The following values of band gap, effective hole mass, effective electron mass and maximum zone-centre phonon frequency without LO shift were obtained by calculation for 7 crystals that contain calcium. All calculations used r2SCAN as implemented in GPAW 26.7.0.

```
crystal,structure,band gap (eV),hole mass (mₑ),electron mass (mₑ),"max. phonon at Γ, no LO shift (cm⁻¹)"
CaBrCl,Cmmm,5.38,2.070,0.738,235.02
Rb2CaH4,I4/mmm,3.78,1.718,0.781,1171.87
CaMgGe,half-Heusler,0.92,0.964,0.352,229.40
CaY2Se4,spinel,2.58,0.751,0.507,223.22
CaSe,rock salt,2.54,0.436,0.402,180.87
Ca3AsI3,Pm-3m,1.68,0.393,0.378,183.04
CaCd2As2,P-3m1,0.75,0.139,0.078,188.85
```

Of all entries, Rb2CaH4 has the highest maximum zone-centre phonon frequency without LO shift (1171.87 cm⁻¹) and CaSe the lowest (180.87 cm⁻¹). In general, the effective hole mass is larger where the maximum zone-centre phonon frequency without LO shift is higher. An exception is found in CaCd2As2 and CaSe: the maximum zone-centre phonon frequency without LO shift of CaCd2As2 is higher (188.85 cm⁻¹ against 180.87 cm⁻¹), but its effective hole mass of 0.139 mₑ is smaller than the 0.436 mₑ of CaSe.